Listed below are 8 films with (010) faces that contain oxygen. For each, the mean nearest-neighbour distance and minimum direct gap were obtained by calculation with LDA in Quantum ESPRESSO.

\begin{tabular}{lrrrr}
\hline
crystal & crystal structure & film & mean nearest-neighbour distance (Å) & minimum direct gap (eV) \\
\hline
ZrHfO4(010) & Pc & 15.0 Å & 2.049 & 3.6 \\
Sc2TiSiO7(010) & Cm & 4.3 Å & 1.760 & 3.3 \\
ZrTiO4(010) & Pc & 4.9 Å & 1.886 & 3.3 \\
LaYSc2O6(010) & Cm & 6.8 Å & 2.028 & 2.8 \\
LaYO3(010) & P2\_1/m & 5.6 Å & 2.186 & 2.7 \\
SiSe2O6(010) & P2\_1/c & 6.5 Å & 1.753 & 2.5 \\
Sr3Ca2O5(010) & C2/m & 3.5 Å & 2.191 & 2.1 \\
TiSiO4(010) & Cmmm & 12.5 Å & 1.792 & 1.0 \\
\hline
\end{tabular}

The mean nearest-neighbour distance gives no reliable indication of the minimum direct gap in this set.